**Density of states near the Fermi level and maximum shift of a host atom of point defects in crystals that contain silicon**

For each of 13 point defects in crystals that contain silicon, the table shows the density of states near the Fermi level and maximum shift of a host atom. These are calculated values (GFN1-xTB, tblite 0.8.0).

```
crystal,crystal structure,defect,DOS within 0.4 eV of the Fermi level (states/eV per atom),max. shift of a host atom (Å)
Si4GeSnC4,R3m,"Si vacancy (site 3 of 4), cell of 29 atoms",0.07,2.9
Si2Ge3C3,P3m1,"Ge vacancy (site 2 of 3), cell of 31 atoms",0.17,0.5
Si3Ge3SnC,R3m,"Ge vacancy (site 1 of 3), cell of 31 atoms",0.32,0.5
Si4Ge3C,P-43m,"C-on-Si antisite, cell of 32 atoms",0.20,0.4
Si2GeC,R3m,"C-on-Ge antisite, +0.5% biaxial strain in the (0001) plane, cell of 28 atoms",0.10,0.3
TaSi3C4,P3m1,"C vacancy (site 1 of 4), cell of 31 atoms",0.25,0.3
TaSi5C6,P3m1,"Si-on-Ta antisite, cell of 48 atoms",0.14,0.3
Si3GeSnC3,P3m1,"Si vacancy (site 1 of 3), cell of 31 atoms",0.23,0.3
Si4Ge3Sn,P3m1,"Ge vacancy (site 2 of 3), cell of 31 atoms",0.27,0.2
SiGe7,Cm,"Ge vacancy (site 5 of 7), cell of 31 atoms",0.26,0.2
Si3Ge6Sn,R3m,"Ge vacancy (site 4 of 6), cell of 29 atoms",0.28,0.2
Si2Ge7Sn,R3m,"Ge-on-Si antisite (next to 3 Ge and 1 Sn), cell of 40 atoms",0.09,0.0
Si2Ge5Sn,P3m1,"Ge-on-Si antisite (site 1 of 2), cell of 32 atoms",0.12,0.0
```

There is no obvious link between the maximum shift of a host atom and the density of states near the Fermi level here. Of all entries, the Ge vacancy in Si3Ge3SnC has the highest density of states near the Fermi level (0.32 states/eV per atom) and the Si vacancy in Si4GeSnC4 the lowest density of states near the Fermi level (0.07 states/eV per atom).